### Computed volume per atom and band gap across crystals that contain barium

This entry collects 12 crystals that contain barium. For each one, the volume per atom and band gap were calculated with PBEsol, and the runs were done in GPAW.

| crystal | volume per atom (Å³) | band gap (eV) |
|---|---|---|
| BaSrRu2O6 (P4/mmm) | 12.3 | 0.0 |
| BaSrTaSnO6 (P4mm) | 13.9 | 0.0 |
| Ba3SrNi4O8 (Imm2) | 15.0 | 0.3 |
| BaCu2O2 (I4_1/amd) | 16.2 | 1.2 |
| Ba2ZnCuO4 (P4/mmm) | 17.3 | 0.0 |
| Ba2Ni5Ge4 (C2/m) | 18.6 | 0.0 |
| BaTiS3 (Amm2) | 21.8 | 0.0 |
| BaGa3Sn2 (P-3m1) | 24.9 | 0.0 |
| BaAg2Pb (R-3m) | 28.7 | 0.0 |
| BaTe2S (P-42_1m) | 31.6 | 0.0 |
| Ba2SeS (P4/mmm) | 33.7 | 1.9 |
| Ba4Sr (I4/m) | 56.8 | 0.0 |

In this table the volume per atom and the band gap show no clear relation to each other.